Computed band gap and mean nearest-neighbour distance in crystals of space group I4/mmm that contain sulfur

Here I collect 13 crystals of space group I4/mmm that contain sulfur together with their band gap and mean nearest-neighbour distance. All values come from my own r2SCAN calculations in GPAW 26.7.0.

<table>
<tr><th>crystal</th><th>band gap (eV)</th><th>mean nearest-neighbour distance (Å)</th></tr>
<tr><td>InS</td><td>0.20</td><td>2.655</td></tr>
<tr><td>CdPb3Se2S2</td><td>0.29</td><td>2.889</td></tr>
<tr><td>Sb2TeS2</td><td>0.00</td><td>2.854</td></tr>
<tr><td>NaAgS</td><td>2.17</td><td>2.487</td></tr>
<tr><td>Ga2Cu2SeS3</td><td>0.00</td><td>2.476</td></tr>
<tr><td>Cd3PbSe2S2</td><td>0.00</td><td>2.782</td></tr>
<tr><td>MgCu2S2</td><td>0.38</td><td>2.512</td></tr>
<tr><td>Sn4PbTe4S</td><td>0.00</td><td>3.083</td></tr>
<tr><td>Ga2Cu2Se3S</td><td>0.00</td><td>2.570</td></tr>
<tr><td>MgPb2SeS2</td><td>1.39</td><td>2.714</td></tr>
<tr><td>BaAu2S2</td><td>0.19</td><td>2.847</td></tr>
<tr><td>Ga3SbS4</td><td>0.00</td><td>2.662</td></tr>
<tr><td>BaAg2S2</td><td>1.32</td><td>2.820</td></tr>
</table>

Knowing the mean nearest-neighbour distance of a crystal in this table tells us little about its band gap. For NaAgS and Ga2Cu2SeS3 the mean nearest-neighbour distance is nearly the same, 2.487 Å and 2.476 Å, whereas the band gap is clearly different, 2.17 eV and 0.00 eV. I should add that calculations of this kind cannot show whether every crystal here can be made. Some exist only on paper.